## Lattice parameter c, Fermi velocity and volume per atom of crystals of the NiAs type

The following table collects the lattice parameter c, Fermi velocity and volume per atom for 9 crystals of the NiAs type. Every entry comes from a calculation with TPSS in VASP 6.6.1.

```
crystal  c (Å)  mean Fermi velocity (×10⁵ m/s)  volume per atom (Å³)
NiS       5.19                             3.4                  13.3
VS        6.14                             3.5                  13.3
NiAs      5.00                             5.9                  14.2
NiSe      5.20                             4.1                  15.2
TaS       6.81                             6.1                  15.4
AgPt      9.52                             8.5                  16.0
NiBi      5.18                             6.3                  19.2
LiBi      5.39                             6.3                  23.0
BiSb      7.86                             6.6                  32.5
```

The mean volume per atom is 24.9 Å³ for the 3 crystals that contain bismuth and 14.6 Å³ for those that do not. There is a clear tendency here: where the volume per atom is larger, the Fermi velocity is usually higher too. An exception appears with LiBi and AgPt. Although LiBi has the larger volume per atom (23.0 Å³ against 16.0 Å³), its Fermi velocity of 6.3 ×10⁵ m/s is lower than the 8.5 ×10⁵ m/s of AgPt.